# Results for crystals that contain cadmium: mean nearest-neighbour distance and density

For 8 crystals that contain cadmium we calculated mean nearest-neighbour distance and density with Stillinger-Weber, using LAMMPS 22 Jul 2025, and collected the results in the table.

| crystal | mean nearest-neighbour distance (Å) | density (g/cm³) |
|---|---|---|
| HgCdTe2 (Pmn2_1) | 2.80 | 6.971 |
| ZnCd3S4 (Cm) | 2.44 | 4.693 |
| Cd5HgSe6 (P31m) | 2.62 | 6.165 |
| Zn3CdHgTe5 (Cc) | 2.68 | 6.257 |
| Cd3HgTe3S (Imm2) | 2.66 | 6.283 |
| Cd2TeS (Pmn2_1) | 2.59 | 5.487 |
| Cd12Te2SeS9 (P31m) | 2.55 | 5.160 |
| Cd2Hg2Te3Se (Pm) | 2.72 | 6.982 |

In most pairs, the crystal with the higher density also has the larger mean nearest-neighbour distance. Cd3HgTe3S and Zn3CdHgTe5 go against this. The density is 6.283 g/cm³ for Cd3HgTe3S and 6.257 g/cm³ for Zn3CdHgTe5, while the mean nearest-neighbour distance is 2.66 Å for Cd3HgTe3S and 2.68 Å for Zn3CdHgTe5, so Cd3HgTe3S has the smaller mean nearest-neighbour distance despite its higher density.

Not all of the crystals listed here are necessarily possible to make, and calculations of this kind cannot tell. Some exist only on paper.